## Crystals that contain tin: volume per atom, density of states near the Fermi level and Fermi velocity

The 10 crystals that contain tin in the table below are compared by their volume per atom, density of states near the Fermi level and Fermi velocity, which were computed with SIESTA 5.4.2 at the AM05 level. It should be said that the mean atomic mass does not come from the calculations but simply from the formula of each crystal.

| crystal | structure | volume per atom (Å³) | DOS within 0.2 eV of the Fermi level (states/eV per atom) | mean atomic mass (u) | mean Fermi velocity (×10⁵ m/s) |
|---|---|---|---|---|---|
| SnP | rock salt | 21.4 | 0.3 | 75 | 14.336 |
| SnSb | rock salt | 28.6 | 0.4 | 120 | 13.850 |
| SiSn | I-4m2 | 21.1 | 0.4 | 73 | 12.646 |
| CuAu2Sn | Heusler | 17.4 | 0.3 | 144 | 9.540 |
| CdSnSbCl | Amm2 | 25.6 | 0.3 | 97 | 7.565 |
| SnPbBiP | R3m | 33.7 | 0.4 | 141 | 7.168 |
| SnPbSbCl | Amm2 | 30.0 | 0.3 | 121 | 7.053 |
| SnS | WC type | 24.0 | 0.2 | 75 | 6.871 |
| SnPbBiAs | R3m | 34.4 | 0.4 | 152 | 6.743 |
| MnNi2Sn | Heusler | 13.4 | 0.6 | 73 | 4.364 |

At 14.336 ×10⁵ m/s, the Fermi velocity of SnP is the highest in the table, whereas MnNi2Sn has the lowest Fermi velocity, with 4.364 ×10⁵ m/s. The density of states near the Fermi level does not follow the Fermi velocity in any obvious pattern across this set of crystals. A useful comparison is between SnS and SnPbBiAs: their Fermi velocity is very similar at 6.871 ×10⁵ m/s and 6.743 ×10⁵ m/s, while their density of states near the Fermi level is clearly different at 0.2 states/eV per atom and 0.4 states/eV per atom.